Using MACE at the MACE-MPA-0 level, we obtained the elastic constant C13 and volume per atom of 10 crystals that contain hafnium, as listed below.

| crystal | C13 (GPa) | volume per atom (Å³) |
|---|---|---|
| HfCoSi2Ge2 (R3m) | 89 | 16.25 |
| Hf2NiPtSn2 (R3m) | 94 | 20.29 |
| HfSiC2 (P3m1) | 100 | 13.21 |
| HfS (WC type) | 112 | 17.16 |
| HfZnCu2O4 (P-3m1) | 121 | 13.12 |
| HfAl2SnO6 (P4/mmm) | 123 | 10.36 |
| HfAlN (P31m) | 128 | 13.02 |
| ZrHfN2 (P-6m2) | 132 | 11.96 |
| HfSi5N8 (I-4) | 181 | 10.66 |
| Hf2Nb3C5 (R-3m) | 201 | 11.80 |

With few exceptions, the volume per atom is smaller where the elastic constant C13 is higher. One departure from this trend involves ZrHfN2 and HfAl2SnO6: although the elastic constant C13 of ZrHfN2 is higher (132 GPa versus 123 GPa), its volume per atom, 11.96 Å³, is larger than that of HfAl2SnO6, 10.36 Å³. At 201 GPa, the elastic constant C13 of Hf2Nb3C5 is the highest in the table. That of HfCoSi2Ge2, 89 GPa, is the lowest.